The data set covers 9 crystals of four elements. For each of them the density, mean nearest-neighbour distance and formation energy were calculated in VASP with PBE, and the results are listed in the table.

```
crystal,density (g/cm³),mean nearest-neighbour distance (Å),formation energy (eV/atom)
GaIn5As2N4 (Cm),6.21,2.193,0.0496
TiGaNiCu (P4mm),7.23,2.573,-0.2684
CuAgH2O2 (P-4m2),5.48,1.432,-0.4032
ZrHfFe2Si2 (P-62m),8.19,2.510,-0.7138
LaYNi2Se6 (P4/mmm),6.30,2.559,-0.8003
HfNbPb2S6 (Pmm2),5.74,2.475,-0.8173
YSc3InN5 (R3m),5.44,2.298,-1.3908
BaZrAl2O6 (P4/mmm),5.86,2.015,-2.8742
NaLaTi2O6 (Fm-3m),4.95,2.111,-3.0232
```

The mean nearest-neighbour distance ranges from 1.432 Å for CuAgH2O2 up to 2.573 Å for TiGaNiCu. A larger mean nearest-neighbour distance mostly goes together with a higher density in this set, with some exceptions. An example that runs the other way is YSc3InN5, whose mean nearest-neighbour distance of 2.298 Å is larger than the 2.015 Å of BaZrAl2O6, while its density, 5.44 g/cm³, is lower than the 5.86 g/cm³ found for BaZrAl2O6.